The table lists the density and mean nearest-neighbour distance of 7 crystals of four elements, calculated with MACE-MPA-0 in MACE 0.3.16. The mean atomic mass is not a calculated result. It follows from the formula.

```
crystal     structure  density (g/cm³)  mean atomic mass (u)  mean nearest-neighbour distance (Å)
Rb2KAuO        P4/mmm            4.314                  84.6                               2.9291
AlInAg2Te4        I-4            5.404                 108.5                               2.7269
MgSc6CdC2       Fm-3m            3.757                  43.0                               2.4715
NaBiP2Se6        P2_1            4.690                  76.8                               2.3470
Ti3Al2MoN2       P3m1            5.092                  40.2                               2.2633
RbScTa2O6       I-42m            7.732                  58.8                               2.1345
SiGeSnO6           P1            3.813                  35.0                               1.7134
```

At 2.9291 Å, the mean nearest-neighbour distance of Rb2KAuO is the largest. At 1.7134 Å, that of SiGeSnO6 is the smallest. As a tendency, the mean atomic mass is higher where the mean nearest-neighbour distance is larger. An exception: Rb2KAuO has a larger mean nearest-neighbour distance than AlInAg2Te4 (2.9291 Å against 2.7269 Å), and still its mean atomic mass of 84.6 u is lower than that of AlInAg2Te4, 108.5 u.